For 8 sulfur vacancies in crystals that contain sulfur, the outward shift of the neighbours, maximum shift of a host atom and defect formation energy were computed at the PET-OMAD-S level with UPET. The table gives the results.

```
crystal    crystal structure                                               defect  mean outward shift of neighbours (Å)  max. shift of a host atom (Å)  defect formation energy (eV)
Zn2SeS                   R3m                          S vacancy, cell of 27 atoms                                 -0.15                           0.73                         3.637
TaSnS2              P6_3/mmc                          S vacancy, cell of 31 atoms                                 -0.02                           0.06                         3.601
Zn2GaCuS4              I-42m                          S vacancy, cell of 31 atoms                                 -0.13                           0.60                         3.141
NbCo2SbS2             Pmn2_1  S vacancy (next to 3 Co and 1 Nb), cell of 23 atoms                                 -0.02                           0.15                         2.884
Cd2SeS                  P3m1                          S vacancy, cell of 35 atoms                                 -0.33                           0.88                         2.762
GaCuS2                Pmn2_1  S vacancy (next to 1 Cu and 3 Ga), cell of 31 atoms                                 -0.28                           0.87                         2.308
Pb6SeS5                P-3m1            S vacancy (site 3 of 3), cell of 35 atoms                                 -0.09                           0.10                         2.107
Hg2SeS                 P-4m2                          S vacancy, cell of 31 atoms                                 -0.05                           0.77                         1.173
```

As the outward shift of the neighbours grows, the maximum shift of a host atom tends to fall, though not in every case. The S vacancy in Hg2SeS and the S vacancy in Zn2GaCuS4 go against this tendency. The S vacancy in Hg2SeS has the larger outward shift of the neighbours (-0.05 Å against -0.13 Å), yet its maximum shift of a host atom, 0.77 Å, is larger than that of the S vacancy in Zn2GaCuS4, 0.60 Å. Energies below refer to neutral defects, with atoms added or removed by exchange with the pure elements.